Calculations with SevenNet-0 in SevenNet supplied the longitudinal speed of sound, volume per atom and formation energy of the 17 crystals of space group Imma shown in the table. The mean atomic mass is given by the composition alone and requires no calculation of the crystal.

```
crystal    longitudinal speed of sound (km/s)  mean atomic mass (u)  volume per atom (Å³)  formation energy (eV/atom)
MoSnS4                                  3.280                  57.1                 22.64                     -0.5079
BaPdS2                                  3.827                  77.0                 23.20                     -1.0360
TiSnS4                                  4.032                  49.1                 22.30                     -0.8445
LiCuAg                                  4.069                  59.5                 16.89                     -0.0649
BaPbO3                                  4.085                  78.5                 16.52                     -1.7476
MnCo2Sn3                                4.487                  88.2                 18.00                     -0.1009
LiCuPd                                  4.726                  59.0                 15.47                     -0.2565
LaLuO3                                  5.180                  72.4                 14.86                     -3.5754
CoCu2S4                                 5.342                  44.9                 16.05                     -0.2106
Sn2BiSbO7                               5.715                  61.8                 13.83                     -1.4669
CaTa2SnO7                               6.018                  57.5                 13.67                     -2.6703
TaNbC2                                  6.660                  74.5                 11.34                     -0.5899
ScZnGaO4                                6.790                  34.9                 11.56                     -2.3450
BaZrTi2O7                               6.950                  39.7                 12.72                     -3.0338
MgZnGeO4                                7.197                  32.3                 10.58                     -1.9569
YAlO3                                   7.553                  32.8                 10.44                     -3.3235
ScAlO3                                  8.946                  24.0                  9.79                     -3.2345
```

A higher longitudinal speed of sound tends to go with a smaller volume per atom, although not in every case. BaZrTi2O7 has a higher longitudinal speed of sound than TaNbC2 (6.950 km/s against 6.660 km/s), yet its volume per atom is larger, at 12.72 Å³ against 11.34 Å³. Averaged over the 9 crystals that contain oxygen, the longitudinal speed of sound is 6.493 km/s, compared with 4.553 km/s for the remaining entries.